Table of calculated electron affinity, surface energy relative to the bulk and H2, ionisation energy and band gap: films that contain germanium

Listed below are the electron affinity, surface energy relative to the bulk and H2, ionisation energy and band gap of 9 films that contain germanium, as calculated with r2SCAN in GPAW.

| crystal | crystal structure | film | electron affinity (eV) | surface energy against bulk and H2 (J/m²) | ionisation energy (eV) | band gap (eV) |
|---|---|---|---|---|---|---|
| GeSiC2(100) | P-4m2 | 11.0 Å, H-capped | 2.622 | -0.21 | 4.85 | 2.2 |
| Si3Ge2Sn(11-20) | P3m1 | 6.0 Å, H-capped | 3.152 | 0.20 | 4.87 | 1.7 |
| Si5Ge(100) | Imm2 | 5.8 Å, H-capped | 3.235 | 0.18 | 4.93 | 1.7 |
| Si2Ge3Sn(100) | Pmn2_1 | 8.1 Å, H-capped | 3.309 | 0.25 | 4.71 | 1.4 |
| Si4GeSn(11-20) | P3m1 | 8.1 Å, H-capped | 3.371 | 0.13 | 4.78 | 1.4 |
| SiGe2(100) | C2/m | 17.8 Å, H-capped | 3.427 | 0.27 | 4.46 | 1.0 |
| Ge3Sn(10-10) | P-3m1 | 3.6 Å, H-capped | 3.470 | 0.30 | 4.86 | 1.4 |
| SiGe(10-10) | P6_3mc | 13.6 Å, H-capped | 3.644 | 0.23 | 4.49 | 0.8 |
| GeSn(001) | Pmma | 12.3 Å, H-capped | 4.480 | 0.84 | 4.69 | 0.2 |

The electron affinity is largest for GeSn(001) (4.480 eV) and smallest for GeSiC2(100) (2.622 eV). An inverse relation between electron affinity and band gap is seen: the crystals with a larger electron affinity mostly show a smaller band gap. An exception to this tendency is provided by Ge3Sn(10-10) and SiGe2(100): Ge3Sn(10-10) has the larger electron affinity of the two (3.470 eV against 3.427 eV), yet its band gap (1.4 eV) is larger than that of SiGe2(100) (1.0 eV).